The table lists 8 crystals of space group P6/mmm. For each one it gives the Fermi velocity and lattice parameter c. All values were calculated with LDA in the unnamed plane-wave code.

\begin{tabular}{lrr}
\hline
crystal & mean Fermi velocity (×10⁵ m/s) & c (Å) \\
\hline
Ti & 2.42 & 2.770 \\
ThCu2 & 4.19 & 3.395 \\
WSi2 & 8.34 & 2.559 \\
CaZn2 & 6.11 & 3.630 \\
CeZn2 & 1.91 & 3.080 \\
LaZn2 & 4.24 & 3.482 \\
ThNi2 & 3.02 & 3.674 \\
ThAu2 & 4.81 & 3.348 \\
\hline
\end{tabular}

WSi2 has the highest Fermi velocity in the table, at 8.34 ×10⁵ m/s. CeZn2 has the lowest, at 1.91 ×10⁵ m/s. Does the Fermi velocity follow the lattice parameter c here? Not in any clear way. CaZn2 and ThNi2 nearly match in lattice parameter c (3.630 Å and 3.674 Å). Their Fermi velocity values, 6.11 ×10⁵ m/s and 3.02 ×10⁵ m/s, are far apart.